Calculations with PBEsol in VASP gave the formation energy, density and mean nearest-neighbour distance listed here. The table holds 7 crystals of space group Cm that contain tin. Unlike the other columns, the mean atomic mass is not computed. The formula gives it.

<table>
<tr><th>crystal</th><th>formation energy (eV/atom)</th><th>mean atomic mass (u)</th><th>density (g/cm³)</th><th>mean nearest-neighbour distance (Å)</th></tr>
<tr><td>Sn2Sb2Te3Se2</td><td>-0.202</td><td>113.52</td><td>6.2</td><td>2.87</td></tr>
<tr><td>Si4Ge3Sn2C</td><td>0.276</td><td>57.97</td><td>4.6</td><td>2.28</td></tr>
<tr><td>Na2HgSnSe3S</td><td>-0.600</td><td>79.28</td><td>4.9</td><td>2.61</td></tr>
<tr><td>ZnCu2SnSe3S</td><td>-0.393</td><td>72.52</td><td>5.5</td><td>2.34</td></tr>
<tr><td>Si8GeSn2Pb</td><td>0.184</td><td>61.83</td><td>4.3</td><td>2.43</td></tr>
<tr><td>Si2Ge7Sn3</td><td>0.084</td><td>76.73</td><td>5.1</td><td>2.48</td></tr>
<tr><td>Tl2CdSnSb4</td><td>0.098</td><td>140.87</td><td>6.6</td><td>2.82</td></tr>
</table>

Crystals with a larger mean nearest-neighbour distance mostly have a higher mean atomic mass as well. The tendency does not hold for Sn2Sb2Te3Se2 and Tl2CdSnSb4. The mean nearest-neighbour distance is 2.87 Å for Sn2Sb2Te3Se2 and 2.82 Å for Tl2CdSnSb4. The mean atomic mass is 113.52 u for Sn2Sb2Te3Se2 and 140.87 u for Tl2CdSnSb4, so lower for Sn2Sb2Te3Se2. The mean nearest-neighbour distance ranges from 2.28 Å for Si4Ge3Sn2C to 2.87 Å for Sn2Sb2Te3Se2.

These results say nothing about whether each crystal can be made. Some of them exist only on paper.